## Results for crystals that contain phosphorus: minimum direct gap and elastic constant C33

In this round I calculated minimum direct gap and elastic constant C33 for 10 crystals that contain phosphorus using SIESTA 5.4.2 with vdW-DF-C09, and I list the values here.

```
crystal   structure  minimum direct gap (eV)  C33 (GPa)
AlPSe4          I-4                     1.48         42
Mg3P2         P-3m1                     1.75         97
InP        wurtzite                     0.56        125
AlP        wurtzite                     2.39        171
GaP        wurtzite                     1.27        173
InBSbP          R3m                     0.69        177
Li2SbPO6        R-3                     2.05        236
GaBP2           R3m                     1.20        270
GaBP2          P3m1                     0.99        296
BP         wurtzite                     2.74        448
```

In this table, the minimum direct gap and the elastic constant C33 show no clear connection. The elastic constant C33 shows no steady direction along BP 448 GPa, AlP 171 GPa, GaP 173 GPa, InP 125 GPa, where one element is replaced by the next one down its group.